# Status of the volumes per atom calculations for crystals of space group Pbcm

In this round I calculated volumes per atom for 9 crystals of space group Pbcm using VASP 6.6.1 with PBE, and I list the values here. I list the mean atomic mass for reference. It comes from the chemical formula, not from the calculations. The densities here are likely slightly too low, since PBE usually gives volumes slightly larger than measured.

| crystal | volume per atom (Å³) | mean atomic mass (u) |
|---|---|---|
| HfFeSb3 | 21.02 | 119.9 |
| SmCrSb3 | 24.67 | 113.5 |
| TbNi2Sn3 | 20.17 | 105.4 |
| TmV2Sn2 | 20.83 | 101.6 |
| Sm2AlFe | 22.70 | 95.9 |
| MnFeCoSn2 | 16.39 | 81.4 |
| Y3Ni2SiGe | 19.34 | 69.3 |
| NdFeP3 | 16.55 | 58.6 |
| WO3 | 14.35 | 58.0 |

The volume per atom ranges from 14.35 Å³ for WO3 to 24.67 Å³ for SmCrSb3. I see a general tendency for a higher mean atomic mass to go with a larger volume per atom. I note an exception in TbNi2Sn3 compared with Sm2AlFe: its mean atomic mass is higher (105.4 u versus 95.9 u), while its volume per atom is smaller (20.17 Å³ versus 22.70 Å³).